# Calculated minimum direct gap and formation energy for crystals that contain germanium

This table holds minimum direct gap and formation energy for 8 crystals that contain germanium. The values come from r2SCAN calculations run in GPAW 26.7.0. The column for mean atomic mass is taken from the formula, not from the calculations.

| crystal | structure | minimum direct gap (eV) | formation energy (eV/atom) | mean atomic mass (u) |
|---|---|---|---|---|
| BaSrHfGeO6 | F-43m | 4.9 | −3.04 | 57.2 |
| TiGeO4 | P321 | 4.4 | −2.41 | 30.7 |
| GeS2 | I-42d | 3.1 | −0.43 | 45.6 |
| Ge3N4 | Fd-3m | 2.7 | −0.06 | 39.1 |
| MgCdWGeO6 | R3 | 2.1 | −1.98 | 48.9 |
| WGeO4 | Pnna | 1.5 | −1.94 | 53.4 |
| Ag2GePbSe4 | Ama2 | 1.4 | −0.35 | 101.4 |
| Si4GeSn | Imm2 | 0.6 | 0.06 | 50.6 |

In most pairs, the crystal with the larger minimum direct gap has the lower formation energy. GeS2 and MgCdWGeO6 go against this. The minimum direct gap is 3.1 eV for GeS2 and 2.1 eV for MgCdWGeO6, while the formation energy is −0.43 eV/atom for GeS2 and −1.98 eV/atom for MgCdWGeO6, so GeS2 has the higher formation energy despite its larger minimum direct gap. Ge3N4 and WGeO4 also go against the tendency. The minimum direct gap of Ge3N4 is larger, at 2.7 eV compared with 1.5 eV for WGeO4, but its formation energy is higher, with −0.06 eV/atom against −1.94 eV/atom. For the 4 crystals that contain oxygen, the mean minimum direct gap is 3.2 eV. For all other crystals it is 1.9 eV.

Calculations like these leave open whether every crystal can be made, and a few of them exist only on paper.